We calculated the volume per atom and density of 12 crystals of space group Cm with PBEsol, using VASP. The results are shown in the table below. The mean atomic mass in the table comes from the formula of each crystal, not from the calculations.

\begin{tabular}{lrrr}
\hline
crystal & volume per atom (Å³) & mean atomic mass (u) & density (g/cm³) \\
\hline
Ga4Sb3P & 26.3 & 84.4 & 5.332 \\
SiSn2C & 21.3 & 69.4 & 5.397 \\
Zr3Hf4TiO4 & 14.9 & 91.6 & 10.231 \\
Sn3Pb3Te2SeS3 & 27.5 & 117.3 & 7.079 \\
AlNiAg3 & 15.2 & 81.9 & 8.969 \\
MgCdCuO3 & 12.9 & 41.4 & 5.321 \\
ScBN2 & 9.5 & 20.9 & 3.672 \\
MgZnSiO4 & 11.2 & 26.0 & 3.858 \\
Sn2Sb2Se5 & 27.4 & 97.3 & 5.894 \\
Ga2In2SbAsP2 & 25.5 & 78.5 & 5.117 \\
Zn3Cd3Te2Se3S & 26.4 & 88.1 & 5.540 \\
MgZnAu2Pt8 & 15.3 & 170.4 & 18.527 \\
\hline
\end{tabular}

- There is a tendency in the table: where the mean atomic mass is higher, the volume per atom is usually larger as well. It is a tendency, not a strict law, so some crystals may not follow it.
- Zr3Hf4TiO4 does not follow this pattern. Its mean atomic mass of 91.6 u is higher than the 78.5 u of Ga2In2SbAsP2, yet its volume per atom, 14.9 Å³, is smaller than that of Ga2In2SbAsP2 (25.5 Å³).
- Among these crystals, the volume per atom is largest for Sn3Pb3Te2SeS3, where it reaches 27.5 Å³. It is smallest for ScBN2, at 9.5 Å³.